Below you'll find 15 crystals of space group P-6m2 with their density, formation energy and mean nearest-neighbour distance. These are calculated values. The method was PBE, run in VASP.

```
crystal    density (g/cm³)  formation energy (eV/atom)  mean nearest-neighbour distance (Å)
Ga3InN4              6.234                      −0.025                               2.0137
Cs3Br2F              3.765                      −2.051                               3.4535
MgIn2GeO6            5.710                      −1.684                               1.9832
CrMoB4               6.201                      −0.422                               1.8984
Nb4AlCdC2            7.227                      −0.483                               2.3777
Cu5Pt3              13.145                       0.062                               2.4547
NaInPCl              2.745                      −0.337                               2.5758
NiCuS2               4.715                      −0.169                               2.1775
Si3GePb2             5.721                       0.364                               2.5192
GaInN2               6.480                       0.124                               2.0779
Ge2PbC               6.969                       0.655                               2.2028
KHfAsCl2             3.937                      −1.338                               2.6793
Al2InCuO4            5.488                      −2.110                               1.9619
Pt2SnBi             13.376                      −0.392                               2.7818
BaMn2PbO6            6.711                      −1.850                               2.1006
```

Sorting by density doesn't bring the mean nearest-neighbour distance into any clear order. The largest mean nearest-neighbour distance belongs to Cs3Br2F, with 3.4535 Å. The smallest belongs to CrMoB4, with 1.8984 Å.